The ionisation energy and band gap below are computed values. We got them with r2SCAN in the unnamed plane-wave code, for 8 films with (100) faces.

| crystal | crystal structure | film | ionisation energy (eV) | band gap (eV) |
|---|---|---|---|---|
| Ag3AsS4(100) | Pmn2_1 | 3.9 Å | 5.7 | 1.840 |
| HfO2(100) | P2_1/c | 15.1 Å | 7.5 | 4.249 |
| Si3Ge(100) | C2 | 6.7 Å, H-capped | 4.5 | 0.908 |
| SrAlGaS4(100) | P4/nbm | 11.0 Å | 6.7 | 3.295 |
| TeO2(100) | P2_12_12_1 | 6.4 Å | 6.7 | 2.959 |
| Pb7SeS6(100) | C2/m | 8.6 Å | 4.8 | 0.956 |
| SnSiO4(100) | I-4 | 5.3 Å | 8.0 | 3.200 |
| Mg2SbN3(100) | Cmc2_1 | 5.1 Å | 4.8 | 1.714 |

The ionisation energy runs from 4.5 eV for Si3Ge(100) up to 8.0 eV for SnSiO4(100). Put the band gap next to the ionisation energy. Mostly, when one goes up, so does the other. The trend isn't perfect. Compare HfO2(100) with SnSiO4(100). Band gap: 4.249 eV and 3.200 eV. Ionisation energy: 7.5 eV and 8.0 eV. So HfO2(100) has the larger band gap, but its ionisation energy is lower.